A table of computed density and elastic constant C11 for crystals of three elements

We report the density and elastic constant C11 of 17 crystals of three elements. All values were computed with GFN1-xTB in tblite.

\begin{tabular}{lrrr}
\hline
crystal & structure & density (g/cm³) & C11 (GPa) \\
\hline
Ga5SbAs6 & P31m & 5.104 & 64 \\
In4As3P & R3m & 5.362 & 81 \\
Al3GaP4 & P-43m & 2.631 & 92 \\
AlGa5As6 & R3 & 4.834 & 98 \\
In5AsP4 & R3m & 4.778 & 100 \\
SiGe2Sn3 & P3m1 & 5.230 & 100 \\
Al4SbP3 & P-43m & 3.030 & 100 \\
Ga3BAs4 & P-43m & 5.136 & 103 \\
Al7As6P & R3 & 3.676 & 114 \\
Al5As4P & R3m & 3.582 & 115 \\
Ga3InP4 & P3m1 & 4.014 & 120 \\
Si14GeSn & P-42m & 2.683 & 124 \\
Be4Te3Se & P-4m2 & 5.069 & 176 \\
Ga3InO6 & R3 & 6.304 & 213 \\
Si2PbN4 & R3m & 7.032 & 328 \\
LiCdC12 & P6/mmm & 2.635 & 682 \\
B6AsN5 & P-62m & 2.969 & 757 \\
\hline
\end{tabular}

In this set, the elastic constant C11 does not follow the density in any clear way. B6AsN5 has the highest elastic constant C11 in the table, at 757 GPa. Ga5SbAs6 has the lowest, at 64 GPa. Consider Al3GaP4 and LiCdC12. Their densities are close (2.631 g/cm³ and 2.635 g/cm³). Their elastic constants C11 are clearly different (92 GPa and 682 GPa).